Crystals that contain chlorine: band gap, bulk modulus, Young's modulus and effective electron mass

The following table gives band gap, bulk modulus, Young's modulus and effective electron mass for each of 7 crystals that contain chlorine, as calculated at the optB88-vdW level in CP2K.

\begin{tabular}{lrrrrr}
\hline
crystal & structure & band gap (eV) & bulk modulus (GPa) & Young's modulus (GPa) & electron mass (mₑ) \\
\hline
LiAgCl2 & R3m & 2.254 & 25.0 & 11.4 & 0.4 \\
CsRbICl & P4mm & 4.021 & 11.4 & 13.2 & 0.4 \\
CsSnI2Cl & P4/mmm & 0.599 & 19.0 & 22.6 & 0.1 \\
TiCl4 & P2/c & 2.288 & 17.2 & 23.6 & 4.8 \\
CsSnICl2 & P4/mmm & 0.646 & 21.3 & 23.6 & 0.1 \\
CuBiTeCl2 & Cmcm & 1.168 & 31.0 & 32.7 & 0.3 \\
La2I3Cl3 & Amm2 & 1.921 & 26.6 & 35.7 & 0.9 \\
\hline
\end{tabular}

Although LiAgCl2 and TiCl4 are very close in band gap, at 2.254 eV and 2.288 eV, their values of the effective electron mass, 0.4 mₑ and 4.8 mₑ, are clearly apart. When the crystals are compared pairwise, the one with the larger band gap mostly has the larger effective electron mass too. Not every pair follows the rule. For CsRbICl the band gap is 4.021 eV and for La2I3Cl3 it is 1.921 eV, yet the effective electron mass of CsRbICl (0.4 mₑ) is smaller than that of La2I3Cl3 (0.9 mₑ). The 4 crystals that contain iodine have a mean effective electron mass of 0.4 mₑ, the others one of 1.8 mₑ.